**Minimum direct gap and formation energy for a set of crystals that contain silicon**

Table 1 lists the minimum direct gap and formation energy of 9 crystals that contain silicon, calculated at the PBE level with GPAW 26.7.0.

\begin{tabular}{lrr}
\hline
crystal & minimum direct gap (eV) & formation energy (eV/atom) \\
\hline
Mg4Hf2SiSnN8 (P1) & 2.7 & -0.9688 \\
ZrSiO4 (Pmc2\_1) & 4.8 & -2.9708 \\
Y2Si3N4O3 (P-42\_1m) & 3.5 & -2.0281 \\
In2SiGeO7 (Pm) & 1.8 & -1.8002 \\
ZrSi2N4 (Cc) & 1.9 & -1.0186 \\
Mg4SiGe (R-3m) & 0.9 & -0.2122 \\
Zr5SiN8 (R-3m) & 0.9 & -1.2564 \\
K2SiF6 (Fm-3m) & 7.2 & -3.1093 \\
HfSiGe2O8 (P3) & 3.6 & -2.2299 \\
\hline
\end{tabular}

A larger minimum direct gap mostly goes together with a lower formation energy. Exceptions do occur. Mg4Hf2SiSnN8 has a larger minimum direct gap than In2SiGeO7 (2.7 eV against 1.8 eV), yet its formation energy is higher (-0.9688 eV/atom against -1.8002 eV/atom). Whether each of these crystals can actually be made is not established by such calculations. Some are known only on paper.